Values of Poisson's ratio and band gap for crystals that contain silver

With r2SCAN+D4 in the unnamed plane-wave code, the Poisson's ratio and band gap were calculated for 6 crystals that contain silver, and the table collects the results.

| crystal | structure | Poisson's ratio | band gap (eV) |
|---|---|---|---|
| CuAg3Br4 | P-43m | 0.48 | 0.91 |
| Na2In3AgS6 | C2/m | 0.28 | 1.27 |
| Ag3SI | R3 | 0.39 | 0.98 |
| CuAgBr2 | P-4m2 | 0.47 | 0.76 |
| AgBr | zinc blende | 0.48 | 1.52 |
| Cu3AgBr4 | P-43m | 0.45 | 0.84 |

The mean Poisson's ratio is 0.47 for the 3 crystals that contain copper and 0.38 for all others. The band gap does not follow the Poisson's ratio in any clear way here.